The table gives the volume per atom and effective electron mass calculated for 13 crystals that contain arsenic. The calculations were performed with the unnamed code at the HISS level. The mean atomic mass in the table is not a result of the calculations but follows directly from the chemical formula.

```
crystal        structure  volume per atom (Å³)  electron mass (mₑ)  mean atomic mass (u)
In6SbAs4P           P3m1                 28.37               0.049                    95
MgBePb2As4           I-4                 25.56               0.068                    93
Zn3In3As2PTe3         Cm                 27.72               0.090                    92
Zn3In3AsP2Te3         Cm                 27.22               0.103                    88
Cd2Ge2As3P            C2                 24.10               0.072                    78
Al2GaIn2As5          R3m                 24.64               0.096                    73
Cd2Ge2AsP3            C2                 22.74               0.110                    67
MgBeGe2As4           I-4                 21.85               0.216                    60
Al6SbAs4P           P3m1                 23.23               0.365                    51
MgBeSi2As4           I-4                 20.88               0.341                    49
Al3BAs2P2           Fmm2                 18.89               0.321                    38
AlB3As2P2           Fmm2                 14.47               0.311                    34
B4AsP3                Cm                 11.93               0.319                    26
```

The smallest effective electron mass is obtained for In6SbAs4P, with 0.049 mₑ, and the largest for Al6SbAs4P, with 0.365 mₑ. Crystals with a higher mean atomic mass tend to have a smaller effective electron mass. This tendency does not hold for Al6SbAs4P and AlB3As2P2. Although Al6SbAs4P has the higher mean atomic mass of the two (51 u against 34 u), its effective electron mass, 0.365 mₑ, is larger than that of AlB3As2P2, 0.311 mₑ.